**A survey of maximum atomic spin moments in crystals that contain tin**

Listed below are 8 crystals that contain tin together with their maximum atomic spin moments, as calculated with rSCAN in VASP. These calculations start from structures previously relaxed with r2SCAN. It should be kept in mind that the mean atomic mass follows from the formula alone and is not a computed result.

| crystal | structure | max. spin moment of an atom (μB) | mean atomic mass (u) |
|---|---|---|---|
| Ni6PtSn | P4/mmm | 0.8 | 83.2 |
| CoNi6Sn | P4/mmm | 2.1 | 66.2 |
| FeNi6Sn | P4/mmm | 3.2 | 65.8 |
| MnNi6Sn | Fm-3m | 3.7 | 65.7 |
| MnNi6Sn | P4/mmm | 3.6 | 65.7 |
| HfIn2Cu2SnO8 | Imm2 | 0.2 | 55.9 |
| InCuSnO4 | Imma | 0.3 | 51.6 |
| BaFe2SnO6 | P4/mmm | 3.4 | 46.4 |

In this set, no crystal exceeds MnNi6Sn (Fm-3m) in maximum atomic spin moment (3.7 μB), and none falls below HfIn2Cu2SnO8 (0.2 μB). No clear connection between the maximum atomic spin moment and the mean atomic mass emerges from these data. Averaged over the 3 crystals that contain oxygen, the maximum atomic spin moment is 1.3 μB, compared with 2.7 μB for the remaining ones.